Using MACE 0.3.16 at the MACE-MPA-0 level, the mean nearest-neighbour distance and surface energy were worked out for 16 films with (110) faces, as the table shows.

```
crystal         crystal structure    film  mean nearest-neighbour distance (Å)  surface energy (J/m²)
TiC(110)                rock salt   6.1 Å                               2.0363                   3.43
W(110)                        bcc  17.9 Å                               2.7309                   3.26
Co(110)                       fcc  11.0 Å                               2.4158                   2.62
AlNi(110)               CsCl type  10.1 Å                               2.4686                   1.57
InN(110)                rock salt  21.4 Å                               2.2974                   1.39
Al2Pt(110)           antifluorite   6.3 Å                               2.5251                   1.14
MnNiSb(110)          half-Heusler  10.3 Å                               2.5208                   1.09
Lu2Si2O7(110)                C2/m  10.6 Å                               1.7367                   1.04
ZnCo2Sn(110)               P4/mmm   6.4 Å                               2.5459                   1.04
Sc2AlGaN4(110)             P4/mmm   4.3 Å                               2.0557                   0.89
AlPt(110)                  P4/mmm  13.5 Å                               2.6333                   0.82
CdO(110)              zinc blende  10.8 Å                               2.1838                   0.71
SnAs(110)               rock salt   6.1 Å                               2.8251                   0.51
FeTe2(110)                   Pnnm  11.9 Å                               2.5051                   0.50
NaBi(110)                  P4/mmm   7.2 Å                               3.3863                   0.30
Mg2SO(110)                 P4/mmm  14.6 Å                               2.1971                  −0.25
```

The surface energies did not follow the mean nearest-neighbour distances in any evident way. TiC(110) and Sc2AlGaN4(110) matched closely in mean nearest-neighbour distance, with 2.0363 Å and 2.0557 Å, while their surface energies of 3.43 J/m² and 0.89 J/m² were clearly apart. Among these crystals, NaBi(110) had the largest mean nearest-neighbour distance, at 3.3863 Å, and Lu2Si2O7(110) the smallest, at 1.7367 Å.